For 14 crystals that contain antimony, the effective electron mass, formation energy and volume per atom were calculated with PBEsol. The calculations were performed with VASP 6.6.1, and the results are collected in the table.

```
crystal,structure,electron mass (mₑ),formation energy (eV/atom),volume per atom (Å³)
Li6SbAsO8,P2,0.598,-1.929,8.9
HfSnPb4Sb2O13,Cm,0.310,-1.810,14.3
NbSb3O10,Cm,0.469,-1.657,14.0
Sb2O3,Pccn,0.520,-1.407,16.2
Zn3Sb2S2Cl8,C2/m,0.719,-0.829,23.2
AlCdSbS4,I-4,0.471,-0.514,24.6
Al2Ga2SbP3,Pm,0.146,-0.362,22.2
Al5SbAs4,I-4m2,0.349,-0.349,24.1
Al6Sb2As3P,C2,0.317,-0.314,24.5
AlIn2SbP2,I-4m2,0.059,-0.201,26.2
Sc2Al2GaSb5,Cc,0.703,-0.188,31.2
Mg2Ge2SbAs2P,C2,0.088,-0.186,25.4
Al2GaSb3,P3m1,0.047,-0.113,29.1
B5SbAs4,R3m,0.297,0.098,14.5
```

The volumes per atom and formation energies in the table are broadly correlated: crystals with a larger volume per atom mostly show a higher formation energy. This trend is not followed by AlCdSbS4 and B5SbAs4. For AlCdSbS4, the volume per atom is 24.6 Å³ and the formation energy is -0.514 eV/atom, while for B5SbAs4 they are 14.5 Å³ and 0.098 eV/atom. Thus the volume per atom of AlCdSbS4 is larger, but its formation energy is lower.